Results for ruthenium-doped crystals: substitution energy and density of states near the Fermi level

We calculate the substitution energy and density of states near the Fermi level of 17 ruthenium-doped crystals with PBEsol, using the unnamed plane-wave code, and collect the values in the table below.

\begin{tabular}{lrrrr}
\hline
crystal & crystal structure & defect & substitution energy (eV) & DOS within 0.4 eV of the Fermi level (states/eV per atom) \\
\hline
Ta5NbN6 & Cm & Ru-doped, cell of 24 atoms & 4.54 & 0.23 \\
Co3NiSi8 & Cmmm & Ru-doped, cell of 24 atoms & 1.02 & 0.29 \\
ThIr3B2 & P6/mmm & Ru-doped, cell of 36 atoms & 0.24 & 0.40 \\
IrO2 & P4\_2/mnm & Ru-doped, cell of 24 atoms & -0.81 & 0.47 \\
Rh & fcc & Ru-doped, cell of 27 atoms & -0.06 & 1.31 \\
MoP2 & Cmc2\_1 & Ru-doped, cell of 36 atoms & 0.80 & 0.19 \\
In5P3N2 & R3m & Ru-doped, cell of 30 atoms & 0.19 & 0.14 \\
MnFe2Si & Heusler & Ru-doped, cell of 32 atoms & 0.10 & 0.79 \\
Al5FeCu4 & P4/mmm & Ru-doped, cell of 40 atoms & -0.58 & 0.31 \\
Ir5Sn7 & I4mm & Ru-doped, cell of 36 atoms & 0.26 & 0.41 \\
FeCo3 & P4/mmm & Ru-doped, cell of 32 atoms & 0.69 & 1.28 \\
PaIr3 & P4/mmm & Ru-doped, +2.4\% biaxial strain in the (001) plane, cell of 32 atoms & 0.55 & 0.58 \\
BaIn9Ir2 & P6/mmm & Ru-doped, cell of 24 atoms & 0.22 & 0.25 \\
FeNi3 & Cu3Au type & Ru-doped, cell of 32 atoms & 0.99 & 0.95 \\
Co3PdSi4 & R3 & Ru-doped, cell of 32 atoms & -0.25 & 0.32 \\
ZrHf3Ti2N6 & C2/m & Ru-doped, cell of 24 atoms & 4.84 & 0.36 \\
TaIrSi & Pnma & Ru-doped, cell of 24 atoms & 0.35 & 0.35 \\
\hline
\end{tabular}

Ru-doped ZrHf3Ti2N6 has the highest substitution energy in the table, 4.84 eV, and Ru-doped IrO2 has the lowest, -0.81 eV. Across the table, the substitution energy gives no clear indication of the density of states near the Fermi level. The mean substitution energy is 3.19 eV among the 3 crystals that contain nitrogen and 0.25 eV among the others.